We calculated the volume per atom, density and density of states near the Fermi level of 15 crystals of space group P4/nmm with PBE, using VASP, and collected the results in the table. The mean atomic mass column needs no calculation of the crystal. The formula fixes it.

```
crystal    volume per atom (Å³)  density (g/cm³)  DOS within 0.2 eV of the Fermi level (states/eV per atom)  mean atomic mass (u)
HfGeN2                     13.5             8.57                                                      0.181                    70
HfNbN                      14.2            11.10                                                      0.520                    95
ScCuP2                     15.1             4.68                                                      0.212                    43
FeS                        15.5             4.72                                                      0.927                    44
NaMnAs                     18.5             4.58                                                      0.705                    51
LaIr2As2                   19.0            11.78                                                      0.575                   135
Pt2Bi                      20.1            16.54                                                      0.501                   200
Zn2Sb                      21.2             6.59                                                      0.446                    84
SmAuSi                     22.3             9.31                                                      2.745                   125
LaZn2SnAs                  22.6             6.80                                                      0.351                    93
BaNiSbF                    22.6             6.17                                                      0.483                    84
HfSiTe                     23.1             8.02                                                      0.242                   111
NaMnSb                     24.4             4.53                                                      0.625                    67
NaZnSb                     25.1             4.64                                                      0.114                    70
InBi                       31.3             8.59                                                      0.277                   162
```

Compare the mean atomic mass and density columns: a higher mean atomic mass tends to go with a higher density. Not every pair follows this. For NaMnSb and ScCuP2 the mean atomic mass is 67 u and 43 u, and the density is 4.53 g/cm³ and 4.68 g/cm³, so NaMnSb has the higher mean atomic mass but the lower density. Although the atoms of NaMnSb are heavier than those of ScCuP2, it is the less dense of the two, because its volume per atom of 24.4 Å³ is larger than the 15.1 Å³ of ScCuP2. Start with the extremes: the density is highest for Pt2Bi, at 16.54 g/cm³, and lowest for NaMnSb, at 4.53 g/cm³. Averaged over the 3 crystals that contain sodium, the density is 4.58 g/cm³. The remaining crystals average 8.57 g/cm³.